The table lists 13 crystals of space group C2. For each crystal it gives the formation energy, volume per atom and density. All values were calculated with WC in SIESTA.

| crystal | formation energy (eV/atom) | volume per atom (Å³) | density (g/cm³) |
|---|---|---|---|
| SiO2 | −2.741 | 17.008 | 1.955 |
| Ti3Se2O4 | −2.288 | 24.412 | 2.763 |
| ScInSi2O7 | −2.831 | 11.806 | 4.193 |
| Ge3Se2O4 | −0.939 | 19.331 | 4.198 |
| Ge3SnSe8 | −0.229 | 28.566 | 4.691 |
| MgGa2Te2Se2 | −0.605 | 28.623 | 4.781 |
| Li2TaNbO6 | −2.790 | 11.919 | 5.346 |
| Al3GaFe2 | −0.272 | 12.719 | 5.709 |
| Al3GaRu2 | −0.623 | 13.884 | 7.033 |
| BiSbTe3 | −0.064 | 31.978 | 7.410 |
| TaNb3Ge2Se2 | −0.481 | 17.613 | 8.990 |
| CoCu | 0.154 | 10.905 | 9.326 |
| NiCu | 0.043 | 10.800 | 9.398 |

NiCu has the highest density in the table, at 9.398 g/cm³. SiO2 has the lowest, at 1.955 g/cm³. Crystals with a higher formation energy mostly have a higher density as well. This is a tendency, not a strict rule. An exception: Ge3SnSe8 has a formation energy of −0.229 eV/atom, above the −0.623 eV/atom of Al3GaRu2. Its density, 4.691 g/cm³, is lower than the 7.033 g/cm³ of Al3GaRu2. Compare also Ge3Se2O4 with Li2TaNbO6. The formation energy is higher for Ge3Se2O4, at −0.939 eV/atom against −2.790 eV/atom. The density does not follow. For Ge3Se2O4 it is 4.198 g/cm³, and for Li2TaNbO6 it is 5.346 g/cm³, so it is lower for Ge3Se2O4. Split the table by whether the crystals contain oxygen. The 5 that do have a mean density of 3.691 g/cm³. The rest have 7.167 g/cm³. SiO2 has a formation energy of −2.741 eV/atom, and Li2TaNbO6 one of −2.790 eV/atom. These are nearly equal. The density is 1.955 g/cm³ for SiO2 but 5.346 g/cm³ for Li2TaNbO6. These results do not tell us whether every crystal here can be made. Some of them exist only on paper.